We calculated the density and mean nearest-neighbour distance of 18 crystals of space group I4mm with PBE, using the unnamed code. The results are collected in the table. The mean atomic mass needed no calculation beyond the formula.

\begin{tabular}{lrrr}
\hline
crystal & mean atomic mass (u) & density (g/cm³) & mean nearest-neighbour distance (Å) \\
\hline
VWO5 & 45.0 & 4.4 & 1.83 \\
GaInBN3 & 39.6 & 6.3 & 1.84 \\
SrCaVO4 & 34.7 & 4.5 & 2.07 \\
K2La2ZrSn3O12 & 49.8 & 5.9 & 2.21 \\
K2La2Zr3SnO12 & 47.0 & 5.5 & 2.22 \\
MnFeCo & 56.6 & 8.7 & 2.44 \\
Co3Ni2Pd2 & 72.4 & 9.8 & 2.52 \\
Li3AgBrCl3 & 39.4 & 3.2 & 2.52 \\
MnFePt & 102.0 & 12.5 & 2.61 \\
Zr2Hf2Si4SeS3 & 68.9 & 6.6 & 2.62 \\
Al2CuMo2 & 61.9 & 7.0 & 2.67 \\
Cd4SnTe2S3 & 92.0 & 6.0 & 2.69 \\
Ba3CaCl4F4 & 55.8 & 4.1 & 2.71 \\
Ca4BiSbO & 72.4 & 4.5 & 2.73 \\
LaAl3Hg & 84.1 & 6.3 & 2.77 \\
SnPb2SeS2 & 112.7 & 6.7 & 2.82 \\
ScGaInSb3 & 99.1 & 6.0 & 2.89 \\
GeSn4Te4Se & 113.7 & 6.0 & 2.96 \\
\hline
\end{tabular}

On the whole, the mean nearest-neighbour distance tended to be larger where the mean atomic mass was higher. Comparing Co3Ni2Pd2 with Ba3CaCl4F4 gave an exception. Co3Ni2Pd2 had a higher mean atomic mass, 72.4 u against 55.8 u, and still a mean nearest-neighbour distance that was smaller, 2.52 Å against 2.71 Å.

Some of these crystals exist only on paper, and calculations of this kind do not tell whether they can be made.